## Distance to the site's neighbours, density of states near the Fermi level and change in volume per atom of point defects in crystals that contain boron

This table holds the distance to the site's neighbours, density of states near the Fermi level and change in volume per atom of 10 point defects in crystals that contain boron. The numbers come from PBEsol calculations run in the unnamed code.

| crystal | crystal structure | defect | mean distance to neighbours (Å) | DOS within 0.4 eV of the Fermi level (states/eV per atom) | change in volume (%) |
|---|---|---|---|---|---|
| Hf3Ta3BC5 | Cm | N-doped, cell of 36 atoms | 2.2721 | 0.270 | -0.2 |
| MoB2 | P6_3/mmc | 3.12% C | 1.6829 | 0.300 | -0.3 |
| AgBF5 | P4/n | 2.5% O | 1.9148 | 0.236 | -0.5 |
| Ta5B6 | Cmmm | 8.33% N | 2.0830 | 0.281 | 1.1 |
| NbB2 | P6/mmm | 6.25% Al | 1.9904 | 0.321 | 4.7 |
| ThOs2B2 | Fddd | Ba-doped, cell of 30 atoms | 3.0550 | 0.336 | 1.0 |
| Mo5SiB2 | I4/mcm | 10% Cr | 2.3229 | 0.662 | -2.2 |
| ThWB4 | Cmmm | Ba-doped, cell of 24 atoms | 2.9388 | 0.237 | 1.9 |
| YB4 | P4/mbm | Ca-doped, cell of 40 atoms | 2.8086 | 0.123 | 0.3 |
| WB2 | P6_3/mmc | 3.12% Ga | 1.9084 | 0.273 | 2.6 |

We find no clear link between change in volume per atom and distance to the site's neighbours in this data. MoB2 with 3.12% C has the smallest distance to the site's neighbours of all entries. Ba-doped ThOs2B2 has the largest distance to the site's neighbours.